**Calculated mean nearest-neighbour distance, minimum direct gap and formation energy, crystals that contain titanium**

For 10 crystals that contain titanium I ran r2SCAN+rVV10 calculations in the unnamed plane-wave code. The table gives the resulting mean nearest-neighbour distance, minimum direct gap and formation energy. Unlike the other columns, the mean atomic mass needs no calculation. The formula gives it.

```
crystal,structure,mean nearest-neighbour distance (Å),mean atomic mass (u),minimum direct gap (eV),formation energy (eV/atom)
TiAsCl,P3m1,2.50,53,1.18,-1.1291
ZrTiCo2P2,P-4m2,2.39,53,1.64,-1.0137
Ti2BrN2Cl,Pmm2,2.17,40,0.89,-1.8151
BaTi2PbO6,P4/mmm,2.13,54,2.28,-3.0385
Ti3SnPb2O9,P-3m1,2.12,55,1.61,-2.5340
Zr2TiPb3O9,Amm2,2.06,66,3.21,-2.7041
CaTi2PbSO5,Amm2,2.01,46,2.14,-2.7426
Zr2TiSnO8,I-42m,1.98,40,2.69,-3.1483
CaTiO3,R-3,1.96,27,4.16,-3.4568
MgTiGe2O5,P3m1,1.95,33,0.51,-1.9531
```

The mean nearest-neighbour distance is largest for TiAsCl, with 2.50 Å, and smallest for MgTiGe2O5, with 1.95 Å. Where the formation energy is higher, the mean nearest-neighbour distance is mostly larger as well. MgTiGe2O5 and BaTi2PbO6 go against this. MgTiGe2O5 has the higher formation energy (−1.9531 eV/atom against −3.0385 eV/atom), yet its mean nearest-neighbour distance is smaller: 1.95 Å against 2.13 Å. I cannot tell from these calculations whether every crystal here can be made. Some of them exist only on paper.